This table records the mean nearest-neighbour distance, work function and surface energy calculated for 10 films with (100) faces that contain tin. VASP was used with r2SCAN throughout.

| crystal | crystal structure | film | mean nearest-neighbour distance (Å) | work function (eV) | surface energy (J/m²) |
|---|---|---|---|---|---|
| Si2GeSnC2(100) | I-4m2 | 5.2 Å | 2.0142 | 5.1 | 1.555 |
| PdSn(100) | Pnma | 12.2 Å | 2.6763 | 4.5 | 1.308 |
| Si4SnC(100) | Imm2 | 7.1 Å | 2.1450 | 5.1 | 1.098 |
| Ag2PdSn(100) | Pmmn | 7.0 Å | 2.7939 | 4.5 | 0.846 |
| Ag3Sn(100) | Pmmn | 7.2 Å | 2.9402 | 4.5 | 0.714 |
| BaAu2Sn2(100) | P4/nmm | 4.8 Å | 2.8353 | 3.4 | 0.598 |
| SnPb2Se3(100) | I4/mmm | 6.4 Å | 2.9524 | 4.2 | 0.526 |
| Sn4PbSe5(100) | I4/mmm | 6.3 Å | 2.8088 | 4.3 | 0.498 |
| SnPbTeS(100) | Pmmn | 6.5 Å | 2.8504 | 4.1 | 0.474 |
| GeSn(100) | C2/m | 5.4 Å | 2.6599 | 4.4 | 0.376 |

In most cases, a higher surface energy went with a larger work function. One counterexample was BaAu2Sn2(100), whose surface energy of 0.598 J/m² was higher than that of GeSn(100), at 0.376 J/m². Its work function, 3.4 eV, was nevertheless smaller than the 4.4 eV found for GeSn(100). Splitting the table into the 3 crystals that contain lead and the rest gave mean surface energies of 0.499 J/m² and 0.928 J/m². The highest surface energy in the table, 1.555 J/m², was found for Si2GeSnC2(100). The lowest, 0.376 J/m², was found for GeSn(100).